For 11 single layers, the mean nearest-neighbour distance, minimum direct gap and electron affinity were calculated with PBE+D3(BJ) using Quantum ESPRESSO 7.5, and the results are collected in the following table.

```
crystal,mean nearest-neighbour distance (Å),minimum direct gap (eV),electron affinity (eV)
BN,1.45,4.7,1.225
AgNO2,1.47,1.9,5.041
Si2CO2,1.72,2.7,4.427
Li2TeO3,1.90,4.2,1.526
CdF2,2.28,3.8,4.987
InAgCl4,2.56,2.0,4.522
CuI,2.59,2.0,2.640
Bi2S3,2.78,1.5,5.265
CdBr2,2.80,3.3,3.943
HgI2,2.84,1.8,4.267
PbI2,3.24,2.9,3.746
```

Sorting the crystals by electron affinity reveals a general tendency for the minimum direct gap to be smaller where the electron affinity is larger. A counterexample is provided by CdF2, whose electron affinity of 4.987 eV is larger than the 2.640 eV of CuI, while its minimum direct gap of 3.8 eV is larger than that of CuI, which is 2.0 eV. The electron affinity is nearly identical for AgNO2 and CdF2, at 5.041 eV and 4.987 eV, but their minimum direct gap differs markedly, being 1.9 eV and 3.8 eV respectively.